Calculated lattice parameter a, band gap and formation energy of crystals of space group I-4 that contain nitrogen

You'll find 6 crystals of space group I-4 that contain nitrogen listed below together with their lattice parameter a, band gap and formation energy, each calculated with LDA using Quantum ESPRESSO.

```
crystal    a (Å)  band gap (eV)  formation energy (eV/atom)
Hf5SiN8    7.297            1.8                       -1.72
SiGe5N8    6.725            2.5                       -0.51
TiSi5N8    6.514            2.7                       -1.42
Ca2TiGeN4  5.340            2.8                       -1.29
HfSi5N8    6.616            3.4                       -1.41
Si5GeN8    6.446            3.7                       -1.26
```

If you compare two crystals, the one with the larger band gap usually has the smaller lattice parameter a. Take HfSi5N8 and TiSi5N8, which do not fit: the band gap of HfSi5N8 is larger (3.4 eV, against 2.7 eV for TiSi5N8), whilst its lattice parameter a is larger (6.616 Å, against 6.514 Å). The mean lattice parameter a is 6.170 Å for the 3 crystals that contain germanium and 6.809 Å for all the others.